## Crystals that contain titanium: formation energy and density of states near the Fermi level

For 13 crystals that contain titanium, the table gives the formation energy and density of states near the Fermi level as calculated with PBEsol. The calculations were run in VASP 6.6.1.

| crystal | structure | formation energy (eV/atom) | DOS within 0.2 eV of the Fermi level (states/eV per atom) |
|---|---|---|---|
| Ba2TiFeO6 | P4/mmm | -2.60 | 0.17 |
| Na2TiCrO6 | P4/mmm | -2.10 | 0.27 |
| Ti2AlSi3 | Amm2 | -0.64 | 0.36 |
| ZrTiSiGe | P2_1/m | -0.84 | 0.36 |
| Ti4CN3 | P4/mmm | -1.71 | 0.38 |
| TiWO4 | Cmmm | -2.52 | 0.59 |
| TiW6 | Fmmm | -0.03 | 0.59 |
| Zr2TiMoN4 | P3m1 | -1.27 | 0.66 |
| TiAl | P2/m | -0.33 | 0.71 |
| Ti2Mo2CN | I-4m2 | -0.69 | 0.80 |
| TiNbCu2 | P2/m | 0.01 | 0.81 |
| TiCoIr | Imma | -0.45 | 1.33 |
| Ti3W | P4/mmm | 0.05 | 1.76 |

There is a general tendency for the density of states near the Fermi level and the formation energy to rise together, though not in every case. Ti2Mo2CN and TiW6 go against this. The density of states near the Fermi level of Ti2Mo2CN is higher (0.80 states/eV per atom against 0.59 states/eV per atom), but its formation energy is lower than that of TiW6 (-0.69 eV/atom against -0.03 eV/atom). A further case is TiWO4 compared with Ti2AlSi3. Their density of states near the Fermi level values are 0.59 states/eV per atom and 0.36 states/eV per atom, so the higher density of states near the Fermi level belongs to TiWO4, while their formation energy values are -2.52 eV/atom and -0.64 eV/atom, which means the formation energy of TiWO4 is lower. Taking the 3 crystals that contain oxygen on their own, their density of states near the Fermi level averages 0.34 states/eV per atom, against 0.78 states/eV per atom for the rest.